**Computed surface energy and maximum atomic spin moment of selected films that contain cobalt**

The table lists the surface energy and maximum atomic spin moment of 12 films that contain cobalt, calculated with LDA in VASP 6.6.1.

| crystal | crystal structure | film | surface energy (J/m²) | max. spin moment of an atom (μB) |
|---|---|---|---|---|
| CoAg(11-20) | WC type | 5.3 Å | 1.512 | 1.649 |
| CoPd(10-10) | P-3m1 | 4.5 Å | 2.121 | 1.829 |
| Fe3CoNiPt(11-20) | P3m1 | 4.0 Å | 2.522 | 2.922 |
| MnCo2Si(110) | Heusler | 5.8 Å | 2.541 | 3.078 |
| Fe2CoCu(110) | Pmmm | 4.0 Å | 2.583 | 2.361 |
| CoPt(11-20) | R-3m | 8.0 Å | 2.602 | 1.929 |
| VAlFeCo(110) | F-43m | 4.0 Å | 2.621 | 0.000 |
| FeCo2Pt(010) | C2/m | 7.7 Å | 2.777 | 2.839 |
| FeCo(110) | CsCl type | 15.6 Å | 2.800 | 2.697 |
| FeCoNi(100) | Imm2 | 4.8 Å | 2.988 | 2.717 |
| Fe2CoNi(110) | P4/mmm | 3.4 Å | 3.101 | 2.630 |
| CoIr(11-20) | R-3m | 6.5 Å | 3.263 | 1.494 |

The data give no consistent trend linking maximum atomic spin moment to surface energy. The surface energy of CoIr(11-20), 3.263 J/m², is the maximum of the set. The minimum, 1.512 J/m², belongs to CoAg(11-20). Surface energy is almost the same for CoPt(11-20) and VAlFeCo(110) (2.602 J/m², 2.621 J/m²), whereas their maximum atomic spin moment values are 1.929 μB and 0.000 μB.